# Table of mean nearest-neighbour distance, density of states near the Fermi level and Fermi velocity for crystals that contain platinum

The table lists the mean nearest-neighbour distance, density of states near the Fermi level and Fermi velocity of 9 crystals that contain platinum, calculated with PBEsol in VASP.

| crystal | structure | mean nearest-neighbour distance (Å) | DOS within 0.2 eV of the Fermi level (states/eV per atom) | mean Fermi velocity (×10⁵ m/s) |
|---|---|---|---|---|
| Be2PtRu | P4/mmm | 2.399 | 0.6 | 4.937 |
| CuPtIr | half-Heusler | 2.453 | 1.8 | 2.402 |
| Fe3Pt | R-3m | 2.501 | 0.9 | 3.030 |
| Cu2PtRh | R3m | 2.556 | 1.1 | 3.357 |
| TiNiPtRu | P4mm | 2.566 | 1.1 | 2.115 |
| CoPt | Pmma | 2.579 | 1.0 | 3.168 |
| Pd3Pt | P-6m2 | 2.723 | 2.2 | 2.527 |
| LiZrPt2 | Heusler | 2.747 | 0.5 | 7.508 |
| Nb2PtRu | P4/mmm | 2.751 | 0.8 | 4.674 |

Of the crystals in the table, Nb2PtRu has the largest mean nearest-neighbour distance, 2.751 Å, and Be2PtRu the smallest mean nearest-neighbour distance, 2.399 Å. The table shows no clear relation between Fermi velocity and mean nearest-neighbour distance.